Point defects in crystals that contain selenium compared by density of states near the Fermi level, change in volume per atom and distance to the site's neighbours

Here we compare density of states near the Fermi level, change in volume per atom and distance to the site's neighbours for 10 point defects in crystals that contain selenium. The values come from calculations with PBEsol, run in the unnamed plane-wave code.

```
crystal     crystal structure                      defect  DOS within 0.4 eV of the Fermi level (states/eV per atom)  change in volume (%)  mean distance to neighbours (Å)
Ni2SeS                  P-6m2  Te-doped, cell of 36 atoms                                                       0.69                 2.005                           2.5575
TiSe                     Pnma                    6.25% Sn                                                       0.63                 2.736                           2.8312
Ni3Se4                   C2/m                     6.25% S                                                       0.60                −0.890                           2.3544
PdSe2                    Pa-3                    3.12% Sb                                                       0.56                 0.564                           2.6351
In2Ni3Se2                R-3m  Fe-doped, cell of 28 atoms                                                       0.53                 0.255                           2.2723
Cu3SbSe4                I-42m                    16.7% Pb                                                       0.53                 6.654                           2.8721
Cu3AsSe4                I-42m  Ni-doped, cell of 32 atoms                                                       0.44                −0.502                           2.2724
Nb4VSe8              P6_3/mmc   I-doped, cell of 26 atoms                                                       0.33                 1.309                           2.7513
Sn4TeSe2S5                 Cm  As-doped, cell of 24 atoms                                                       0.21                 0.748                           2.7543
Cd4SeS3                  R-3m  As-doped, cell of 32 atoms                                                       0.21                 0.694                           2.7414
```

Change in volume per atom spans from −0.890 % for Ni3Se4 with 6.25% S to 6.654 % for Cu3SbSe4 with 16.7% Pb. So Cu3SbSe4 with 16.7% Pb has the largest change in volume per atom and Ni3Se4 with 6.25% S the smallest change in volume per atom. In most cases, the distance to the site's neighbours is larger when the change in volume per atom is larger. This is a tendency, not a law.

Take Te-doped Ni2SeS and As-doped Sn4TeSe2S5. Te-doped Ni2SeS has the larger change in volume per atom, 2.005 % against 0.748 %. But its distance to the site's neighbours is smaller, 2.5575 Å against 2.7543 Å. This is not the only exception. Fe-doped In2Ni3Se2 has a larger change in volume per atom than Ni3Se4 with 6.25% S, at 0.255 % against −0.890 %. But the distance to the site's neighbours of Fe-doped In2Ni3Se2 is smaller than that of Ni3Se4 with 6.25% S: 2.2723 Å compared with 2.3544 Å.